Calculations with TASK in GPAW give the minimum direct gaps of 16 crystals that contain germanium, collected in the table. All structures had been relaxed with PBE prior to these calculations. The mean atomic mass is not a calculated result but follows from the chemical formula.

```
crystal,structure,mean atomic mass (u),minimum direct gap (eV)
Si3GeC4,P3m1,25.62,4.2
SiGeO4,Cmmm,27.45,4.4
MgGeO3,C2/c,28.99,4.5
TiGeO4,Cmmm,30.75,2.1
Zr2SiGeO8,I-4,34.26,5.4
GeO2,Pbcn,34.88,2.8
SiGeS4,P2_1,38.16,2.6
Si14GePb,P-42m,42.06,0.4
GeSnO4,Cmmm,42.56,2.0
Ge4SeS7,R3m,49.49,0.8
Ba2GeO4,I4/mmm,58.76,3.8
SiGe3,P-4m2,61.49,1.2
SiGe3,P3m1,61.49,0.9
Si5Ge5Sn2,P3m1,61.75,0.2
Ge2Sn2Te3S,Cm,99.69,0.9
InGe2SbTe5,Cm,113.32,0.6
```

The minimum direct gap spans from 0.2 eV for Si5Ge5Sn2 to 5.4 eV for Zr2SiGeO8. Crystals with a larger minimum direct gap tend to have a lower mean atomic mass. SiGe3 (P-4m2) departs from this trend: its minimum direct gap of 1.2 eV exceeds the 0.4 eV of Si14GePb, yet its mean atomic mass of 61.49 u is higher than the 42.06 u of Si14GePb.